# Table of basal-plane phonon-limited resistivity at 300 K, minimum optical phonon frequency and Drude plasma energy for crystals that contain platinum

The table lists the basal-plane phonon-limited resistivity at 300 K, minimum optical phonon frequency and Drude plasma energy of 13 crystals that contain platinum, all calculated with PBEsol in the unnamed plane-wave code.

| crystal | structure | basal-plane phonon-limited resistivity at 300 K (μΩ cm) | min. optical phonon at Γ (cm⁻¹) | Drude plasma energy (eV) |
|---|---|---|---|---|
| Zn3Pt | P-6m2 | 10.3 | 67 | 7.0 |
| Pt5Mo | P-62m | 35.9 | 78 | 4.0 |
| Al3NiCuPt | P4mm | 11.2 | 89 | 6.3 |
| Pt2Si | I4/mmm | 4.7 | 137 | 7.2 |
| PtRh | P4/nmm | 7.0 | 89 | 7.6 |
| PdPtGe | I-4m2 | 7.7 | 125 | 6.8 |
| InAuPtSn | P3m1 | 8.0 | 73 | 7.0 |
| Al3NiPtRh | P4mm | 13.4 | 82 | 5.4 |
| CuPt | R-3m | 2.7 | 114 | 7.1 |
| SrGa3Pt | I4mm | 17.1 | 72 | 5.6 |
| CuPt | WC type | 3.5 | 99 | 6.9 |
| Al2PtRu | P4/mmm | 3.0 | 135 | 4.8 |
| AgPt | P4/nmm | 9.3 | 81 | 6.0 |

There is a tendency for the basal-plane phonon-limited resistivity at 300 K to be lower in crystals whose minimum optical phonon frequency is higher. The tendency does not hold for Pt5Mo and Zn3Pt. The minimum optical phonon frequency of Pt5Mo is higher (78 cm⁻¹ against 67 cm⁻¹), but its basal-plane phonon-limited resistivity at 300 K is higher (35.9 μΩ cm against 10.3 μΩ cm).